Calculations with r2SCAN+rVV10 in VASP gave the maximum shift of a host atom, density of states near the Fermi level and outward shift of the neighbours listed here for 10 point defects in crystals that contain tungsten.

| crystal | crystal structure | defect | max. shift of a host atom (Å) | DOS within 0.4 eV of the Fermi level (states/eV per atom) | mean outward shift of neighbours (Å) |
|---|---|---|---|---|---|
| NbW2SnS8 | P-6m2 | Sn-on-S antisite (site 1 of 4), cell of 36 atoms | 0.41 | 0.31 | 0.04 |
| NbW3Se8 | Pmm2 | Se vacancy (site 4 of 4), cell of 23 atoms | 0.26 | 0.17 | -0.19 |
| TaWSe4 | P-6m2 | W-on-Se antisite (next to 3 W), cell of 24 atoms | 0.22 | 0.50 | -0.20 |
| TaW2MoSe8 | Pmm2 | Se vacancy (site 3 of 4), cell of 23 atoms | 0.17 | 0.15 | -0.13 |
| TaWSe2S2 | P3m1 | Ta vacancy, cell of 23 atoms | 0.16 | 0.25 | 0.04 |
| TaWTeS3 | P3m1 | Te vacancy, cell of 23 atoms | 0.11 | 0.40 | -0.09 |
| Nb2WMoSe8 | Pmm2 | Nb vacancy (site 2 of 2), cell of 23 atoms | 0.08 | 0.26 | 0.03 |
| Nb2WMoS8 | Pmm2 | Nb vacancy (site 2 of 2), cell of 23 atoms | 0.08 | 0.28 | 0.04 |
| NbW2MoSe8 | Pmm2 | W vacancy (site 2 of 2), cell of 23 atoms | 0.07 | 0.59 | 0.01 |
| NbWMo2Se8 | P-6m2 | W-on-Mo antisite, cell of 36 atoms | 0.01 | 0.23 | 0.00 |

In this set, the outward shift of the neighbours did not follow the maximum shift of a host atom in any recognisable pattern. For the crystals that contain sulfur, 4 in all, the mean outward shift of the neighbours came to 0.01 Å. The others averaged -0.08 Å.